For 10 crystals that contain tellurium, the mean nearest-neighbour distance, density and band gap were calculated with r2SCAN+D3(BJ) in VASP and collected in the table below. Some of the crystals listed here exist only on paper. The calculations did not establish whether each of them can be made.

\begin{tabular}{lrrrr}
\hline
crystal & structure & mean nearest-neighbour distance (Å) & density (g/cm³) & band gap (eV) \\
\hline
Zr2Hf3Te5S5 & P3m1 & 2.6821 & 6.4 & 0.00 \\
Hf2PtTe2Se4 & P3m1 & 2.6816 & 8.2 & 0.00 \\
Sn2TeSe3 & P-3m1 & 2.7744 & 6.0 & 0.00 \\
Hg6PbTe7 & R3m & 2.8485 & 7.5 & 0.00 \\
HfSnTe2S2 & P2/m & 2.6818 & 6.1 & 0.00 \\
Bi2Sb2Te3S3 & Cm & 2.9114 & 6.5 & 0.53 \\
ZrHf2Te2S4 & C2/m & 2.6061 & 5.9 & 0.61 \\
GaTe & P-6m2 & 2.5446 & 5.4 & 0.72 \\
WTeSe & Pm & 2.5924 & 9.3 & 1.00 \\
TeH3C4 & P2\_1/c & 1.2428 & 2.8 & 2.08 \\
\hline
\end{tabular}

A larger mean nearest-neighbour distance tended to go with a smaller band gap in this table. Not every pair followed it. Bi2Sb2Te3S3 had a larger mean nearest-neighbour distance than Zr2Hf3Te5S5 (2.9114 Å against 2.6821 Å), but a band gap of 0.53 eV, which was larger than the 0.00 eV of Zr2Hf3Te5S5.